The table lists the minimum direct gap and mean nearest-neighbour distance of 14 crystals that contain titanium, calculated with r2SCAN in VASP 6.6.1.

```
crystal          structure  minimum direct gap (eV)  mean nearest-neighbour distance (Å)
TiSi2O6               C222                    4.679                               1.6360
Ti2GeO6               C222                    4.174                               1.7781
Mg2TiGeO6               Cc                    4.288                               1.8166
TiNbSbO6               P-1                    2.567                               1.9034
SrTi3Pb2O9            Amm2                    2.699                               2.0157
SrCaTi2O6             Imm2                    2.640                               2.0392
CaTiN2               I-42d                    3.050                               2.0478
Mg2ZrTiO6           P4/mmm                    1.654                               2.0742
LaTiNO2               Pmma                    1.137                               2.0822
BaCaZrTiO6            P4mm                    2.508                               2.0934
ZrTi2Pb3O9            Cmmm                    2.510                               2.0952
Ba3Sr5Ti8O24        P4/mmm                    2.228                               2.1263
TiAlAu        half-Heusler                    1.015                               2.6274
BaTiSe3               P3m1                    0.809                               2.7253
```

A larger minimum direct gap is, in most cases, accompanied by a smaller mean nearest-neighbour distance. CaTiN2 departs from this trend. Its minimum direct gap is larger than that of TiNbSbO6 (3.050 eV against 2.567 eV), yet its mean nearest-neighbour distance is larger (2.0478 Å against 1.9034 Å). The mean nearest-neighbour distance is largest for BaTiSe3 (2.7253 Å) and smallest for TiSi2O6 (1.6360 Å).